For 14 crystals that contain boron, the bulk modulus, Young's modulus and minimum optical phonon frequency given here were calculated with PET-MAD-S 1.6, using UPET. No calculation enters the mean atomic mass, which is determined by the formula of each crystal.

```
crystal	structure	mean atomic mass (u)	bulk modulus (GPa)	Young's modulus (GPa)	min. optical phonon at Γ (cm⁻¹)
NbZn2BAs4	I-4	67	76	71.13	73
ScBSe3	R-3c	59	63	82.84	61
LaCd2Ru2B	P4/mmm	96	128	144.76	53
Al2BAsP2	Imm2	34	92	150.47	124
GaB2SbAs2	P3m1	60	96	166.69	68
AlB4As5	R3m	44	109	207.71	71
ZrHfB2	P4/mmm	73	158	236.56	146
AlB4P5	R3m	23	141	256.16	100
GaB3P4	P-43m	28	141	265.16	195
LaB5C	P4mm	29	173	277.25	154
Al2GaBN4	I-42m	24	224	369.24	270
B2CS	R3m	16	174	379.93	283
HfB2	P6/mmm	67	189	457.00	425
B5PN4	R3m	14	293	603.34	217
```

The highest minimum optical phonon frequency in the table belongs to HfB2 (425 cm⁻¹), the lowest to LaCd2Ru2B (53 cm⁻¹). The Young's modulus and the minimum optical phonon frequency tend to increase together: where the Young's modulus is higher, the minimum optical phonon frequency is mostly higher too. The tendency does not hold for LaCd2Ru2B and NbZn2BAs4. With a Young's modulus of 144.76 GPa, LaCd2Ru2B exceeds NbZn2BAs4 (71.13 GPa) in this respect, but its minimum optical phonon frequency of 53 cm⁻¹ is lower than that of NbZn2BAs4, which is 73 cm⁻¹. The same departure is seen for AlB4As5 relative to Al2BAsP2: with 207.71 GPa against 150.47 GPa, AlB4As5 has the higher Young's modulus, and yet its minimum optical phonon frequency (71 cm⁻¹) is lower than that of Al2BAsP2 (124 cm⁻¹). Of the crystals listed, 4 contain arsenic. Their minimum optical phonon frequency averages 84 cm⁻¹, while the remaining crystals average 190 cm⁻¹.

It should be kept in mind that calculations of this type say nothing about whether all of these crystals can be made. Some exist only on paper.